The formation energy, Young's modulus and bulk modulus of 9 crystals of space group P-6 follow. They were calculated with UPET, using PET-OMat-S.

```
crystal      formation energy (eV/atom)  Young's modulus (GPa)  bulk modulus (GPa)
La3Mg3Ga2Tl                     -0.4378                  71.49                  47
Sr6AlGaN6                       -0.7653                  89.62                  59
Lu3Mn3Ga2Si                     -0.3853                 114.82                  80
Pd3Pt3Si2Ge                     -0.6513                 141.82                 182
Zr3Co3SiGe2                     -0.7022                 188.34                 156
Hf3Co3SiGe2                     -0.6827                 203.71                 169
Ti3Co3SiGe2                     -0.6570                 208.13                 168
Ti3Cr2MoN6                      -0.8675                 308.46                 248
Ta2VN3                          -1.0657                 380.90                 282
```

Of all entries, Lu3Mn3Ga2Si has the highest formation energy: -0.3853 eV/atom. At the other end is Ta2VN3, with -1.0657 eV/atom. There is a negative tendency. Where the Young's modulus is higher, the formation energy is mostly lower. Not every pair fits. For Ti3Co3SiGe2 the Young's modulus is 208.13 GPa and the formation energy is -0.6570 eV/atom. For Sr6AlGaN6 they are 89.62 GPa and -0.7653 eV/atom. The formation energy of Ti3Co3SiGe2 is higher, although its Young's modulus is higher. Series: Ti3Co3SiGe2 -0.6570 eV/atom, Zr3Co3SiGe2 -0.7022 eV/atom, Hf3Co3SiGe2 -0.6827 eV/atom. One element is replaced by the next one down its group. The formation energy shows no steady trend.